# The mean nearest-neighbour distance, minimum direct gap and density of crystals of two elements

For a first look at crystals of two elements, the table shows the mean nearest-neighbour distance, minimum direct gap and density of 9 of them, as calculated with optB88-vdW in CP2K.

| crystal | mean nearest-neighbour distance (Å) | minimum direct gap (eV) | density (g/cm³) |
|---|---|---|---|
| Cu3P (ReO3 type) | 2.2135 | 0.9 | 4.24 |
| Ge3N4 (Fd-3m) | 1.9574 | 1.7 | 6.24 |
| Na2O (antifluorite) | 2.3910 | 2.0 | 2.45 |
| TiO2 (CdI2 type) | 1.9789 | 2.6 | 3.79 |
| GeO2 (C2/c) | 1.7549 | 3.4 | 3.87 |
| KBr (rock salt) | 3.2832 | 4.3 | 2.79 |
| NaH (rock salt) | 2.3991 | 4.9 | 1.44 |
| LiBr (rock salt) | 2.7420 | 5.0 | 3.50 |
| CaF2 (fluorite) | 2.3746 | 7.5 | 3.14 |

The largest mean nearest-neighbour distance belongs to KBr (3.2832 Å), and the smallest to GeO2 (1.7549 Å). As a general tendency, the mean nearest-neighbour distance is smaller where the density is higher. Here is one case that does not fit: the density is 2.79 g/cm³ for KBr and 1.44 g/cm³ for NaH, while the mean nearest-neighbour distance is 3.2832 Å for KBr and 2.3991 Å for NaH, so KBr has the larger mean nearest-neighbour distance of the two.